## Computed maximum zone-centre phonon frequency without LO shift and formation energy for crystals of space group P4/mmm

Calculated values of maximum zone-centre phonon frequency without LO shift and formation energy are given below for 15 crystals of space group P4/mmm. All calculations were performed with r2SCAN in the unnamed code.

| crystal | max. phonon at Γ, no LO shift (cm⁻¹) | formation energy (eV/atom) |
|---|---|---|
| Sr2TiNbO6 | 740 | -3.292 |
| Ca2HfTiO6 | 841 | -3.407 |
| TaNb2Ru3 | 214 | -0.287 |
| Al5Cu3Pt2 | 368 | -0.523 |
| InAg2Au | 144 | -0.111 |
| ScNbSn2O6 | 751 | -2.301 |
| KLaHf2S6 | 446 | -1.878 |
| Ba2HfNbO6 | 676 | -3.363 |
| Y2ZnPt | 188 | -0.866 |
| CdSnSe2 | 122 | -0.519 |
| InAuPd2 | 178 | -0.481 |
| Sr2TiPbO6 | 774 | -2.601 |
| Mg2ZrHfO6 | 873 | -2.754 |
| Li2MgSn | 364 | -0.287 |
| BaSrPCl | 195 | -1.882 |

Mg2ZrHfO6 shows the highest maximum zone-centre phonon frequency without LO shift of the table and CdSnSe2 the lowest. Where the maximum zone-centre phonon frequency without LO shift is higher, the formation energy is usually lower. One exception is given by Al5Cu3Pt2 and BaSrPCl, with values of maximum zone-centre phonon frequency without LO shift of 368 cm⁻¹ and 195 cm⁻¹ and values of formation energy of -0.523 eV/atom and -1.882 eV/atom. Here the crystal with the higher maximum zone-centre phonon frequency without LO shift, Al5Cu3Pt2, has the higher formation energy. Among the listed crystals, 6 contain oxygen. Their mean maximum zone-centre phonon frequency without LO shift is 776 cm⁻¹, compared with 247 cm⁻¹ for the rest.